## Overview of volume per atom, degree of spin polarisation near the Fermi level and maximum atomic spin moment for crystals of four elements

The table below lists the volume per atom, degree of spin polarisation near the Fermi level and maximum atomic spin moment of 13 crystals of four elements, all calculated with PBE in VASP.

```json
[
  {"crystal": "Co2Ru4WMo", "structure": "P-6m2", "volume per atom (Å³)": 13.75, "degree of spin polarisation (%)": 0.6, "max. spin moment of an atom (μB)": 1.3},
  {"crystal": "CdNiAu3Se4", "structure": "P-43m", "volume per atom (Å³)": 25.18, "degree of spin polarisation (%)": 1.4, "max. spin moment of an atom (μB)": 0.5},
  {"crystal": "CaOsTeO2", "structure": "P4/mmm", "volume per atom (Å³)": 18.60, "degree of spin polarisation (%)": 3.7, "max. spin moment of an atom (μB)": 0.1},
  {"crystal": "Zr2HfVN4", "structure": "P4mm", "volume per atom (Å³)": 11.42, "degree of spin polarisation (%)": 31.8, "max. spin moment of an atom (μB)": 1.5},
  {"crystal": "LaVBN", "structure": "P4/nmm", "volume per atom (Å³)": 14.25, "degree of spin polarisation (%)": 37.4, "max. spin moment of an atom (μB)": 0.4},
  {"crystal": "Sc2Fe3Ru3C2", "structure": "P-4m2", "volume per atom (Å³)": 12.51, "degree of spin polarisation (%)": 48.5, "max. spin moment of an atom (μB)": 1.0},
  {"crystal": "Fe2Co2NiPt", "structure": "P4mm", "volume per atom (Å³)": 12.13, "degree of spin polarisation (%)": 57.6, "max. spin moment of an atom (μB)": 2.8},
  {"crystal": "Sr2ZrRuO6", "structure": "Pmm2", "volume per atom (Å³)": 13.56, "degree of spin polarisation (%)": 62.1, "max. spin moment of an atom (μB)": 1.5},
  {"crystal": "La2FeCoO6", "structure": "P4/mmm", "volume per atom (Å³)": 11.43, "degree of spin polarisation (%)": 67.2, "max. spin moment of an atom (μB)": 2.8},
  {"crystal": "LaTiRu2O6", "structure": "R3", "volume per atom (Å³)": 12.05, "degree of spin polarisation (%)": 72.3, "max. spin moment of an atom (μB)": 0.5},
  {"crystal": "La2AlCoO6", "structure": "P4/mmm", "volume per atom (Å³)": 11.06, "degree of spin polarisation (%)": 73.4, "max. spin moment of an atom (μB)": 0.2},
  {"crystal": "TaRuPb2O6", "structure": "Fm-3m", "volume per atom (Å³)": 13.13, "degree of spin polarisation (%)": 81.5, "max. spin moment of an atom (μB)": 0.8},
  {"crystal": "MnCrC2O6", "structure": "R-3", "volume per atom (Å³)": 10.20, "degree of spin polarisation (%)": 100.0, "max. spin moment of an atom (μB)": 4.5}
]
```

In terms of volume per atom, MnCrC2O6 sits at the low end with 10.20 Å³ and CdNiAu3Se4 at the high end with 25.18 Å³. There is a rough trend that the volume per atom is smaller where the degree of spin polarisation near the Fermi level is higher. TaRuPb2O6 and Zr2HfVN4 go the other way. Although the degree of spin polarisation near the Fermi level of TaRuPb2O6 (81.5 %) is higher than that of Zr2HfVN4 (31.8 %), the volume per atom of TaRuPb2O6 (13.13 Å³) is larger than that of Zr2HfVN4 (11.42 Å³).